Calculated minimum direct gap and electron affinity of sheets that contain selenium

The minimum direct gap and electron affinity were calculated for 12 sheets that contain selenium. The method is PBE+D3(BJ). The program is VASP 6.6.1.

| crystal | form | minimum direct gap (eV) | electron affinity (eV) |
|---|---|---|---|
| ZrSn3Se8 | single layer | 0.233 | 5.702 |
| Bi2Se3 | 3 layers | 0.392 | 5.109 |
| Ti2SeS3 | single layer | 0.467 | 5.839 |
| Bi2Se2S | 2 layers | 0.551 | 5.075 |
| TiSe2 | turned 180°, Se over Ti | 0.691 | 5.652 |
| SnSe2 | parallel, Se over a deeper Se | 0.924 | 5.287 |
| Sb4Se5S | 2 layers | 0.944 | 4.239 |
| PtSn2Se2S4 | 2 layers | 1.200 | 5.011 |
| ZrSeS | turned 180°, Se over Zr | 1.205 | 5.209 |
| WMo2Se6 | single layer | 1.562 | 3.646 |
| WSe2 | 2 layers | 1.598 | 3.658 |
| Ga3TeSe2 | single layer | 1.790 | 3.844 |

- The largest value of the minimum direct gap is 1.790 eV, for Ga3TeSe2. The smallest is 0.233 eV, for ZrSn3Se8.
- Crystals with a larger minimum direct gap mostly have a smaller electron affinity.
- The tendency does not hold for TiSe2 and Bi2Se3. The minimum direct gap of TiSe2 is larger (0.691 eV, against 0.392 eV for Bi2Se3). Its electron affinity is larger (5.652 eV, against 5.109 eV).